**Computed work function, mean nearest-neighbour distance and density of states near the Fermi level for a set of films that contain sulfur**

Using Quantum ESPRESSO 7.5 with PBEsol, I calculated the work function, mean nearest-neighbour distance and density of states near the Fermi level of 14 films that contain sulfur, and these are the values.

| crystal | crystal structure | film | work function (eV) | mean nearest-neighbour distance (Å) | DOS within 0.2 eV of the Fermi level (states/eV per atom) |
|---|---|---|---|---|---|
| Cd5Se4S(100) | Immm | 5.9 Å | 4.994 | 2.7253 | 0.392 |
| Cr3Te2S(10-10) | – | 10 Å, S at the surface | 4.578 | 2.6701 | 0.642 |
| Pd3Te4S2(10-10) | – | 10 Å, S at the surface | 5.493 | 2.5535 | 0.473 |
| ScS(001) | rock salt | 10.3 Å | 2.877 | 2.5225 | 0.631 |
| TaInS2(11-20) | P-6m2 | 9.8 Å | 4.151 | 2.5112 | 0.399 |
| ZrTiS2(110) | P4mm | 4.9 Å | 3.436 | 2.4690 | 0.670 |
| TiS(11-20) | WC type | 8.1 Å | 3.665 | 2.4024 | 0.928 |
| PdS(11-20) | NiAs type | 5.4 Å | 5.216 | 2.3954 | 0.587 |
| ZrTiV2S4(010) | – | 12 Å, Zr at the surface | 3.235 | 2.3554 | 0.672 |
| Pd4S(100) | P-42_1c | 10.2 Å | 4.890 | 2.3004 | 0.845 |
| TlFeNiS2(100) | I-4m2 | 5.5 Å | 4.387 | 2.2843 | 0.505 |
| LiNiSeS(11-20) | P3m1 | 3.5 Å | 5.372 | 2.2686 | 0.620 |
| VS2(100) | rutile | 14.2 Å | 5.774 | 2.2415 | 0.799 |
| Nb3W3S2O10(100) | – | 10 Å, S at the surface | 4.868 | 2.0362 | 0.524 |

The largest work function I found is that of VS2(100) (5.774 eV). The smallest work function is that of ScS(001) (2.877 eV). I find no clear link between the mean nearest-neighbour distance and the work function in this set.

The mean work function is 3.445 eV for the 3 crystals that contain titanium and 4.782 eV for the remaining ones. For TiS(11-20) the mean nearest-neighbour distance is 2.4024 Å and the work function 3.665 eV. For PdS(11-20) the mean nearest-neighbour distance is similar at 2.3954 Å, but the work function is clearly different at 5.216 eV.